Here you find 12 crystals of space group Pnnm. For each of them, the density and electronic permittivity were calculated with r2SCAN in the unnamed code, and the table shows the results.

```
crystal,density (g/cm³),electronic relative permittivity
InSe,5.809,9.73
Bi2SO2,8.864,9.20
InS,4.907,7.83
GaSe,4.694,7.54
GaS,3.700,6.34
AlSe,3.298,6.02
AlS,2.114,5.29
Mg2C3,2.244,5.15
CN,3.513,5.05
SiN,2.803,4.84
CaI2,3.896,3.55
SrCl2,2.666,2.50
```

On the whole, the density rises with the electronic permittivity: where the electronic permittivity is higher, the density is mostly higher too. One exception is AlS, whose electronic permittivity of 5.29 is higher than the 3.55 of CaI2, whilst its density, 2.114 g/cm³, is lower than 3.896 g/cm³. The series AlSe 3.298 g/cm³, GaSe 4.694 g/cm³, InSe 5.809 g/cm³ replaces one element by the next one down its group, and each replacement raises the density. Of all crystals in the table, Bi2SO2 has the highest density (8.864 g/cm³), and AlS has the lowest density (2.114 g/cm³).